**Crystals that contain niobium: densities of states near the Fermi level**

The densities of states near the Fermi level given here for 8 crystals that contain niobium were obtained by calculation, using LDA as implemented in VASP 6.6.1. All crystal structures in this set come from an earlier relaxation with r2SCAN. Unlike the other columns, the mean atomic mass was not calculated but taken from the formula of each crystal.

```
crystal     structure  mean atomic mass (u)  DOS within 0.2 eV of the Fermi level (states/eV per atom)
NbAlN2           R-3m                 36.98                                                       0.22
ZrNb2CN2         Imm2                 52.84                                                       0.33
Zr4NbN5          R-3m                 52.78                                                       0.38
ZrNb3Al2C2       P3m1                 55.99                                                       0.40
Ta2NbW2C5        C2/m                 88.25                                                       0.41
TiTa2NbN4       I-4m2                 69.84                                                       0.46
Nb2W2Mo            Cm                129.89                                                       0.51
Nb4Sn3         I4/mmm                103.96                                                       0.66
```

The density of states near the Fermi level and the mean atomic mass tend to go together in this table: a higher density of states near the Fermi level usually comes with a higher mean atomic mass. Zr4NbN5 and ZrNb2CN2 go against this tendency. The density of states near the Fermi level of Zr4NbN5 (0.38 states/eV per atom) is higher than that of ZrNb2CN2 (0.33 states/eV per atom), yet its mean atomic mass (52.78 u) is lower than the mean atomic mass of ZrNb2CN2 (52.84 u).

Of all crystals in the table, Nb4Sn3 has the highest density of states near the Fermi level (0.66 states/eV per atom) and NbAlN2 the lowest (0.22 states/eV per atom). The 4 crystals that contain nitrogen have a mean density of states near the Fermi level of 0.35 states/eV per atom, and the others one of 0.49 states/eV per atom.